The table lists elastic constant C33, density, Drude plasma energy and basal-plane product of resistivity and mean free path for 6 crystals that contain tungsten. All values were calculated with r2SCAN in the unnamed code.

| crystal | C33 (GPa) | density (g/cm³) | Drude plasma energy (eV) | basal-plane product of resistivity and mean free path (×10⁻¹⁶ Ω m²) |
|---|---|---|---|---|
| Ta2IrW (P4/mmm) | 443 | 18.61 | 5.1 | 10.087 |
| WMoC (I4_1md) | 525 | 13.14 | 4.8 | 11.875 |
| AlIr2W (P4/mmm) | 442 | 17.48 | 5.9 | 13.462 |
| Ta2WN3 (P-62m) | 642 | 14.52 | 4.4 | 15.649 |
| TaWMoAs3 (P3m1) | 399 | 11.46 | 4.2 | 15.855 |
| WMoSi2Ge2 (P4mm) | 463 | 9.38 | 2.3 | 63.452 |

Ta2IrW has the highest density in the table, 18.61 g/cm³. WMoSi2Ge2 has the lowest density, 9.38 g/cm³. Crystals with a higher density mostly have a higher Drude plasma energy too. Not every pair fits. For Ta2IrW the density is 18.61 g/cm³, for AlIr2W it is 17.48 g/cm³, so Ta2IrW has the higher density. Its Drude plasma energy, 5.1 eV, is still lower than that of AlIr2W, 5.9 eV. The table can be split by whether the crystals contain molybdenum. The 3 that do have a mean density of 11.33 g/cm³. The others have a mean of 16.87 g/cm³.